The numbers below are calculated, not measured. They give transverse speed of sound, maximum zone-centre phonon frequency without LO shift, longitudinal speed of sound and mean nearest-neighbour distance for 13 crystals of space group C2/m that contain palladium, from MACE-MPA-0 runs in MACE.

```
crystal     transverse speed of sound (km/s)  max. phonon at Γ, no LO shift (cm⁻¹)  longitudinal speed of sound (km/s)  mean nearest-neighbour distance (Å)
Co2NiPdSi8                              2.93                                   352                               6.625                                 2.33
Ni5Pd                                   2.98                                   267                               5.764                                 2.48
CoNi2Pd                                 3.06                                   249                               5.699                                 2.52
Co3Pd                                   3.11                                   236                               5.633                                 2.48
Co3Pd2                                  2.80                                   207                               5.376                                 2.54
Pd2W3Si4                                2.15                                   319                               5.170                                 2.53
Pd2RhIr                                 2.70                                   211                               5.128                                 2.74
Ni3Pd2                                  2.50                                   236                               5.112                                 2.55
FePd3                                   2.41                                   220                               4.838                                 2.69
Fe2PdPt                                 2.44                                   217                               4.812                                 2.68
Pd4SiGe                                 1.99                                   296                               4.451                                 2.52
Pd2Pt3                                  1.83                                   186                               4.104                                 2.79
AgAu3Pd4                                1.74                                   173                               3.730                                 2.85
```

There is a rough trend. A higher longitudinal speed of sound mostly comes with a higher transverse speed of sound. Compare Co2NiPdSi8 with Co3Pd. Co2NiPdSi8 has a higher longitudinal speed of sound (6.625 km/s against 5.633 km/s). Its transverse speed of sound, though, is lower: 2.93 km/s against 3.11 km/s.